# Exercise: density of states near the Fermi level, mean nearest-neighbour distance and work function across films that contain vanadium

Using VASP with PBEsol, density of states near the Fermi level, mean nearest-neighbour distance and work function were computed for 11 films that contain vanadium, and these values make up the table below.

| crystal | crystal structure | film | DOS within 0.2 eV of the Fermi level (states/eV per atom) | mean nearest-neighbour distance (Å) | work function (eV) |
|---|---|---|---|---|---|
| VIr(110) | P4/mmm | 7.7 Å | 1.330 | 2.59 | 4.92 |
| VC(001) | rock salt | 16.5 Å | 0.557 | 2.02 | 4.34 |
| VFe(110) | CsCl type | 8.0 Å | 1.072 | 2.37 | 4.59 |
| V3Co2RuSi3(100) | Imm2 | 3.9 Å | 1.127 | 2.18 | 4.46 |
| VNi3(100) | I4/mmm | 8.7 Å | 1.116 | 2.41 | 4.81 |
| Nb3VC4(110) | – | 13 Å, V at the surface | 0.512 | 2.12 | 4.34 |
| VCrSi4(0001) | – | 8 Å, Cr at the surface | 0.723 | 2.42 | 4.52 |
| VWMo2(001) | – | 10 Å, V at the surface | 0.893 | 2.52 | 3.96 |
| TaVC2(110) | P4/mmm | 10.8 Å | 0.518 | 2.09 | 3.95 |
| V2CO(11-20) | R-3m | 7.3 Å | 0.843 | 1.97 | 4.02 |
| VCo2Si3(111) | – | 12 Å, V at the surface | 0.415 | 2.29 | 3.48 |

At the top of the range stands VIr(110), with a work function of 4.92 eV. At the bottom stands VCo2Si3(111), with 3.48 eV. Work function and density of states near the Fermi level tend to move together here, a larger work function mostly coming with a higher density of states near the Fermi level. Against the tendency, VC(001) combines a larger work function than VWMo2(001) (4.34 eV against 3.96 eV) with a density of states near the Fermi level that is lower (0.557 states/eV per atom against 0.893 states/eV per atom). Another exception appears with VFe(110) and V3Co2RuSi3(100): VFe(110) has the larger work function (4.59 eV against 4.46 eV), yet its density of states near the Fermi level is lower than that of V3Co2RuSi3(100) (1.072 states/eV per atom against 1.127 states/eV per atom).